Calculated elastic constant C13, longitudinal speed of sound, Young's modulus and mean nearest-neighbour distance for crystals that contain arsenic

This table holds the calculated elastic constant C13, longitudinal speed of sound, Young's modulus and mean nearest-neighbour distance of 9 crystals that contain arsenic. The calculations were done in tblite at the GFN1-xTB level.

```json
[
  {"crystal": "Al3AsP2 (P-3m1)", "C13 (GPa)": 67.5, "longitudinal speed of sound (km/s)": 6.291, "Young's modulus (GPa)": 103.4, "mean nearest-neighbour distance (Å)": 2.546},
  {"crystal": "Al4SbAsP2 (I-4)", "C13 (GPa)": 58.5, "longitudinal speed of sound (km/s)": 5.734, "Young's modulus (GPa)": 82.3, "mean nearest-neighbour distance (Å)": 2.394},
  {"crystal": "Al5As2P3 (I-4m2)", "C13 (GPa)": 53.8, "longitudinal speed of sound (km/s)": 6.266, "Young's modulus (GPa)": 88.4, "mean nearest-neighbour distance (Å)": 2.393},
  {"crystal": "Ga4InAs4P (I-4)", "C13 (GPa)": 48.9, "longitudinal speed of sound (km/s)": 4.480, "Young's modulus (GPa)": 75.5, "mean nearest-neighbour distance (Å)": 2.464},
  {"crystal": "Al3Ga2AsP4 (R3m)", "C13 (GPa)": 34.8, "longitudinal speed of sound (km/s)": 6.046, "Young's modulus (GPa)": 93.2, "mean nearest-neighbour distance (Å)": 2.408},
  {"crystal": "Ga5InAs6 (R3)", "C13 (GPa)": 31.1, "longitudinal speed of sound (km/s)": 4.262, "Young's modulus (GPa)": 70.9, "mean nearest-neighbour distance (Å)": 2.485},
  {"crystal": "Ga4SbAs3 (P6_3mc)", "C13 (GPa)": 29.7, "longitudinal speed of sound (km/s)": 4.253, "Young's modulus (GPa)": 70.4, "mean nearest-neighbour distance (Å)": 2.521},
  {"crystal": "Al2Ga4As5P (P3m1)", "C13 (GPa)": 29.7, "longitudinal speed of sound (km/s)": 4.760, "Young's modulus (GPa)": 77.4, "mean nearest-neighbour distance (Å)": 2.447},
  {"crystal": "AlGa5As6 (P3m1)", "C13 (GPa)": 27.6, "longitudinal speed of sound (km/s)": 4.123, "Young's modulus (GPa)": 66.9, "mean nearest-neighbour distance (Å)": 2.477}
]
```

Al3AsP2 has the highest elastic constant C13 of all entries (67.5 GPa), while AlGa5As6 has the lowest (27.6 GPa). Crystals with a higher elastic constant C13 mostly have a higher longitudinal speed of sound as well. An exception: Ga5InAs6 has an elastic constant C13 of 31.1 GPa and Al2Ga4As5P one of 29.7 GPa, so the elastic constant C13 of Ga5InAs6 is higher. Even so, the longitudinal speed of sound of Ga5InAs6 (4.262 km/s) is lower than that of Al2Ga4As5P (4.760 km/s).